# Band gaps for crystals that contain arsenic

The table lists the band gaps of 12 crystals that contain arsenic, calculated with B3LYP in VASP 6.6.1. The crystal structures were relaxed beforehand with PBEsol. The mean atomic mass requires no calculation beyond the formula.

```
crystal	structure	mean atomic mass (u)	band gap (eV)
Al4As3P	P-43m	45.46	2.725
AlBAs2	R3m	46.91	1.682
Ca5As3H	P6_3/mcm	47.35	1.546
AlAs	Pa-3	50.95	1.502
Al2In2AsP3	Amm2	56.43	2.666
K3Cu3As2	R-3m	57.22	2.588
Al2SbAs	P-4m2	62.66	1.966
CaCd2As2	P-3m1	82.95	1.518
Ga2SbAs	P-4m2	84.03	0.943
GaIn3As4	P-43m	89.23	0.906
In10SbAs6P3	P1	90.62	1.035
In2SbAs	P-4m2	106.58	0.445
```

Al4As3P has the largest band gap in the table (2.725 eV), and In2SbAs has the smallest band gap (0.445 eV). Where the mean atomic mass is higher, the band gap is usually smaller.

One case against the trend: for Al2In2AsP3 the mean atomic mass is 56.43 u and the band gap is 2.666 eV, for AlBAs2 the mean atomic mass is 46.91 u and the band gap is 1.682 eV. The higher mean atomic mass here comes with the larger band gap. K3Cu3As2 and Ca5As3H also go against the tendency. The mean atomic mass of K3Cu3As2 is higher (57.22 u vs. 47.35 u), but its band gap (2.588 eV) is larger than that of Ca5As3H (1.546 eV).